We look at 10 point defects in crystals that contain carbon in this table. The columns hold the density of states near the Fermi level and defect formation energy. Every value was calculated with GPAW 26.7.0 using PBEsol.

```
crystal     crystal structure                                             defect  DOS within 0.4 eV of the Fermi level (states/eV per atom)  defect formation energy (eV)
ZrHfCN                    R3m                  N-on-C antisite, cell of 28 atoms                                                      0.238                        -1.927
Si4SnC                   Imm2                 Si-on-C antisite, cell of 30 atoms                                                      0.237                        -1.505
TiTa2C3                  Immm                Ti-on-Ta antisite, cell of 30 atoms                                                      0.298                        -0.561
Si2GeC                    R3m  Si-on-Ge antisite (site 1 of 2), cell of 32 atoms                                                      0.205                        -0.306
Si4Ge2SnC3               P3m1  Sn-on-Si antisite (site 3 of 4), cell of 30 atoms                                                      0.174                        -0.010
SnGeSiC                P6_3mc                Sn-on-Si antisite, cell of 32 atoms                                                      0.115                         1.337
TaNbCN                   Amm2         Nb vacancy (site 1 of 3), cell of 23 atoms                                                      0.338                         1.607
Si2GeSnC2               I-4m2                   C interstitial, cell of 55 atoms                                                      0.154                         2.403
Zr3NbC4                  R-3m         Zr vacancy (site 1 of 2), cell of 31 atoms                                                      0.287                         8.594
ZrHfC2                   R-3m                       Zr vacancy, cell of 27 atoms                                                      0.294                         9.586
```

Look at the defect formation energy and density of states near the Fermi level columns side by side. No clear trend appears in this set. Which crystal has the highest defect formation energy? It is the Zr vacancy in ZrHfC2, at 9.586 eV. The lowest belongs to the N-on-C antisite in ZrHfCN, at -1.927 eV.

We treat neutral defects only. Their energies assume the atoms come from, or go to, the pure elements.